This table gives 13 films with (001) faces and their mean nearest-neighbour distance and surface energy. All values come from MACE-MPA-0+D3(BJ) calculations run in MACE.

| crystal | crystal structure | film | mean nearest-neighbour distance (Å) | surface energy (J/m²) |
|---|---|---|---|---|
| CoIrSi2(001) | P2_1 | 9.2 Å | 2.36 | 2.6 |
| SiO2(001) | P4_32_12 | 12.0 Å | 1.61 | 2.1 |
| CaTiO3(001) | Pnma | 8.0 Å | 1.97 | 1.4 |
| HfTiO4(001) | P2/c | 7.7 Å | 1.96 | 1.3 |
| CdSnO3(001) | C2/m | 7.2 Å | 2.07 | 1.2 |
| Cd2P3I(001) | C2/c | 14.7 Å | 2.48 | 0.7 |
| MgS(001) | rock salt | 13.1 Å | 2.54 | 0.7 |
| SnSO(001) | P2_13 | 5.7 Å | 2.17 | 0.7 |
| CdBiS2Cl(001) | Pnma | 6.3 Å | 2.58 | 0.6 |
| SnS2(001) | Fd-3m | 7.8 Å | 2.52 | 0.6 |
| SrTe(001) | rock salt | 13.4 Å | 3.27 | 0.5 |
| Cs2CdF4(001) | I4/mmm | 7.4 Å | 2.52 | 0.3 |
| RbAuTe(001) | Pmma | 14.4 Å | 2.96 | 0.2 |

Crystals with a larger mean nearest-neighbour distance mostly have a lower surface energy. CoIrSi2(001) goes against this tendency when set beside HfTiO4(001). Its mean nearest-neighbour distance is larger (2.36 Å against 1.96 Å). Its surface energy is higher (2.6 J/m² against 1.3 J/m²). CoIrSi2(001) has the highest surface energy in the table (2.6 J/m²). The lowest belongs to RbAuTe(001) (0.2 J/m²).